### Table of work function and maximum atomic spin moment for films with (110) faces

Each of the 6 films with (110) faces in the table was calculated with PBE in Quantum ESPRESSO 7.5, and the columns give the work function and maximum atomic spin moment that came out.

| crystal | crystal structure | film | work function (eV) | max. spin moment of an atom (μB) |
|---|---|---|---|---|
| MnCoNi2(110) | Pmmm | 8.3 Å | 4.725 | 3.576 |
| Fe2NiRu(110) | – | 8 Å, Ni at the surface | 4.603 | 3.119 |
| AlFe(110) | CsCl type | 10.2 Å | 4.551 | 2.049 |
| Co(110) | fcc | 5.0 Å | 4.420 | 1.913 |
| In2Fe3Rh5(110) | – | 11 Å, In at the surface | 4.263 | 3.258 |
| Hf2FeCoSi2(110) | – | 8 Å, Fe at the surface | 3.802 | 1.039 |

Among these crystals, Hf2FeCoSi2(110) has the smallest maximum atomic spin moment, 1.039 μB, while MnCoNi2(110) has the largest maximum atomic spin moment, 3.576 μB. Crystals with a larger maximum atomic spin moment tend to have a larger work function as well, though this is not a strict rule. The tendency does not hold for In2Fe3Rh5(110) and AlFe(110). The maximum atomic spin moment of In2Fe3Rh5(110) is larger, 3.258 μB compared with 2.049 μB, but its work function, 4.263 eV, is smaller than that of AlFe(110), 4.551 eV.